Results for band gaps of crystals that contain magnesium

For 10 crystals that contain magnesium, the band gaps were calculated with PBE+D3 using Quantum ESPRESSO, and the values are given below. Relaxation of the crystal structures was carried out earlier with PBE. The mean atomic mass is included for reference and follows from the formula rather than from the calculations.

```
crystal        structure  band gap (eV)  mean atomic mass (u)
MgCd2Ag4Sn          R-3m            0.0                 99.91
MgHg2N2            P-3m1            0.0                 90.70
MgCd                P3m1            0.0                 68.36
MgCuPCl             Pmm2            0.0                 38.57
MgZn2N2            P-3m1            0.2                 36.62
Mg2GeSnO6             R3            3.0                 33.59
Mg2Si       antifluorite            0.2                 25.56
Mg3ZnO4           P4/mmm            2.6                 25.29
Mg3ZnO4            Pm-3m            2.2                 25.29
MgSiN2            Pna2_1            4.0                 20.10
```

Where the mean atomic mass is higher, the band gap is mostly smaller. An exception is found in Mg2GeSnO6 and Mg3ZnO4 (Pm-3m): the mean atomic mass of Mg2GeSnO6 is higher (33.59 u against 25.29 u), yet its band gap is larger (3.0 eV against 2.2 eV). The mean atomic mass is nearly the same for Mg2Si (25.56 u) and Mg3ZnO4 (Pm-3m) (25.29 u), but the band gap differs clearly: 0.2 eV against 2.2 eV.